## Calculated Poisson's ratio, effective electron mass and formation energy for crystals that contain titanium

Each of the 8 crystals that contain titanium in the table was calculated with r2SCAN in the unnamed plane-wave code, and the table gives the resulting Poisson's ratio, effective electron mass and formation energy.

```
crystal       structure  Poisson's ratio  electron mass (mₑ)  formation energy (eV/atom)
SrCaTi2O6         Fm-3m            0.242                 0.6                     -3.4188
BaSrHfTiO6         Pmm2            0.242                 0.7                     -3.5262
SrTiO3           I4/mcm            0.269                 0.6                     -3.4589
Ti4Ni3PtGe4       P-43m            0.276                 0.8                     -0.7919
TiAl2O5            Cmcm            0.280                 2.6                     -3.2964
Ti2GeSnO8          Immm            0.283                 0.7                     -2.5652
ZrTiAl4O10         Amm2            0.295                 3.9                     -3.3281
TiZnCu2Se2S2       Fmm2            0.371                 1.2                     -0.8174
```

There is a general tendency for a larger effective electron mass to go with a higher Poisson's ratio. A departure from this pattern is seen for BaSrHfTiO6 and SrTiO3. Their effective electron masses are 0.7 mₑ and 0.6 mₑ, so BaSrHfTiO6 has the larger effective electron mass, but the Poisson's ratios are 0.242 and 0.269, so the Poisson's ratio of BaSrHfTiO6 is lower.